## Calculated density, band gap, effective hole mass and mean nearest-neighbour distance of crystals of space group Cm

The following table summarizes the density, band gap, effective hole mass and mean nearest-neighbour distance calculated for 9 crystals of space group Cm, where every calculation used LDA in CP2K.

```
crystal         density (g/cm³)  band gap (eV)  hole mass (mₑ)  mean nearest-neighbour distance (Å)
Si11Ge                     2.68          0.325           0.256                               2.3310
AlGaIn3As3P2               4.99          0.361           0.339                               2.4511
AlGaInAs3                  5.05          0.540           0.097                               2.4603
Mo4Se5S3                   6.48          0.746           0.809                               2.4358
Ga2Se3S2                   4.71          0.883           0.300                               2.3752
Zn3Al3SbAs2Se3             4.72          0.942           0.237                               2.4301
SiGeSnC3                   5.79          1.090           0.464                               1.9249
Mg2ZnCdTe4                 4.83          1.355           0.330                               2.6980
Al3In2BN6                  5.14          1.831           0.682                               1.8161
```

The highest density in the table is found for Mo4Se5S3, at 6.48 g/cm³, and the lowest for Si11Ge, at 2.68 g/cm³. The density and the effective hole mass tend to increase together, so that crystals whose density is higher mostly show a larger effective hole mass.

For AlGaInAs3 and Ga2Se3S2 the tendency does not hold. With 5.05 g/cm³, the density of AlGaInAs3 is higher than the 4.71 g/cm³ of Ga2Se3S2, yet its effective hole mass, 0.097 mₑ, is smaller than 0.300 mₑ. A similar density, 5.05 g/cm³ for AlGaInAs3 and 5.14 g/cm³ for Al3In2BN6, does not imply a similar effective hole mass: the values are 0.097 mₑ and 0.682 mₑ.